# Calculated density, volume per atom and Fermi velocity of crystals of two elements

This table gives the density, volume per atom and Fermi velocity of 12 crystals of two elements. The values come from PBE+rVV10L calculations run in VASP. The mean atomic mass was taken from the formula, not from the calculations.

| crystal | density (g/cm³) | volume per atom (Å³) | mean Fermi velocity (×10⁵ m/s) | mean atomic mass (u) |
|---|---|---|---|---|
| TaS2 (R3m) | 6.874 | 19.73 | 2.71 | 82 |
| NbRu (CsCl type) | 10.104 | 15.94 | 3.26 | 97 |
| ScCd (CsCl type) | 5.977 | 21.86 | 3.29 | 79 |
| TaRu (CsCl type) | 14.774 | 15.85 | 3.37 | 141 |
| CoRu3 (Imm2) | 11.703 | 12.85 | 3.88 | 91 |
| AgPt3 (Cu3Au type) | 18.240 | 15.77 | 4.14 | 173 |
| ZnNi (CsCl type) | 8.616 | 11.96 | 4.45 | 62 |
| WP (WC type) | 12.275 | 14.53 | 6.80 | 107 |
| MoN (NiAs type) | 9.126 | 10.00 | 6.90 | 55 |
| PdSb (NiAs type) | 9.106 | 20.80 | 8.21 | 114 |
| AlAg (R-3m) | 6.705 | 16.70 | 9.58 | 67 |
| SnH (P4_2/mmc) | 6.021 | 16.51 | 11.40 | 60 |

AgPt3 has the highest density, with 18.240 g/cm³. ScCd has the lowest, with 5.977 g/cm³. A higher density tends to go with a higher mean atomic mass. The rule does not hold for every pair. MoN and ScCd form an exception. The density of MoN is 9.126 g/cm³, against 5.977 g/cm³ for ScCd. The mean atomic mass of MoN is 55 u, which is lower than the 79 u of ScCd. Density is mean atomic mass over volume per atom. ScCd has heavier atoms than MoN. Its volume per atom is larger, at 21.86 Å³ against 10.00 Å³. This outweighs the mass, so ScCd is less dense. The density is almost equal for MoN (9.126 g/cm³) and PdSb (9.106 g/cm³). The mean atomic mass is 55 u for MoN and 114 u for PdSb.